Calculated with PBE in the unnamed plane-wave code, the maximum atomic spin moment and density of states near the Fermi level of 11 crystals of space group Cm are summarized in the following table.

| crystal | max. spin moment of an atom (μB) | DOS within 0.2 eV of the Fermi level (states/eV per atom) |
|---|---|---|
| MnSnBi2O6 | 3.8 | 0.103 |
| FeSnBi2O6 | 3.3 | 0.184 |
| Fe2CoNi | 2.6 | 0.889 |
| NaMn2HO5 | 2.5 | 0.139 |
| HfFe5Ge2Sn2 | 2.5 | 0.685 |
| VFe5Ge2Sn2 | 2.3 | 0.555 |
| MnFe5Ge2Sn2 | 2.2 | 0.514 |
| Co5NiRu | 1.8 | 1.419 |
| NiAgAuPd | 0.5 | 1.000 |
| NiCuAgPd | 0.4 | 0.929 |
| NiCu2Ru | 0.3 | 1.186 |

Among the crystals listed, the highest density of states near the Fermi level is found for Co5NiRu, at 1.419 states/eV per atom, while MnSnBi2O6 has the lowest, at 0.103 states/eV per atom. With few exceptions, the density of states near the Fermi level is lower where the maximum atomic spin moment is larger. Exceptions do occur. Fe2CoNi has a larger maximum atomic spin moment than MnFe5Ge2Sn2 (2.6 μB against 2.2 μB), yet its density of states near the Fermi level is higher (0.889 states/eV per atom against 0.514 states/eV per atom). Separating the 3 crystals that contain oxygen from the rest gives mean densities of states near the Fermi level of 0.142 states/eV per atom and 0.897 states/eV per atom, respectively. Some of these crystals exist only on paper, and calculations of this kind cannot tell whether all of them can be made.